Point defects in crystals that contain chlorine and their change in volume per atom, gap between filled and empty levels and substitution energy

We calculated the change in volume per atom, gap between filled and empty levels and substitution energy of 10 point defects in crystals that contain chlorine. The method was PBEsol. The calculations ran in GPAW 26.7.0.

<table>
<tr><th>crystal</th><th>crystal structure</th><th>defect</th><th>change in volume (%)</th><th>gap between filled and empty levels (eV)</th><th>substitution energy (eV)</th></tr>
<tr><td>Li2ZnCl4</td><td>spinel</td><td>Se-doped, cell of 28 atoms</td><td>1.30</td><td>0.0</td><td>3.0</td></tr>
<tr><td>K2NaCl3</td><td>P-3m1</td><td>Ba-doped, cell of 24 atoms</td><td>5.41</td><td>0.0</td><td>1.0</td></tr>
<tr><td>LiCl</td><td>R-3m</td><td>Pb-doped, +1% biaxial strain in the (111) plane, cell of 32 atoms</td><td>6.39</td><td>0.0</td><td>5.2</td></tr>
<tr><td>CuCl</td><td>zinc blende</td><td>Se-doped, cell of 32 atoms</td><td>0.89</td><td>0.0</td><td>0.7</td></tr>
<tr><td>Cs2ReCl6</td><td>Fm-3m</td><td>W-doped, cell of 36 atoms</td><td>0.03</td><td>0.0</td><td>-0.7</td></tr>
<tr><td>Rb2ICl</td><td>P4/mmm</td><td>S-doped, cell of 32 atoms</td><td>0.12</td><td>0.4</td><td>3.2</td></tr>
<tr><td>CsRbAgSbCl6</td><td>F-43m</td><td>As-doped, cell of 40 atoms</td><td>-1.82</td><td>0.9</td><td>0.7</td></tr>
<tr><td>RbKTiCl6</td><td>F-43m</td><td>Sn-doped, cell of 36 atoms</td><td>1.67</td><td>2.1</td><td>2.9</td></tr>
<tr><td>Cs3Sb2Cl9</td><td>P321</td><td>Bi-doped, cell of 28 atoms</td><td>1.01</td><td>2.3</td><td>-0.4</td></tr>
<tr><td>CsCl</td><td>CsCl type</td><td>I-doped, cell of 32 atoms</td><td>2.68</td><td>4.8</td><td>0.9</td></tr>
</table>

Take the 4 crystals that contain caesium. Their gaps between filled and empty levels average 2.0 eV. The remaining crystals average 0.4 eV. For these crystals, knowing the substitution energy does not help to guess the gap between filled and empty levels. The defect energies assume neutral defects. They also assume that atoms go to or come from the pure elements.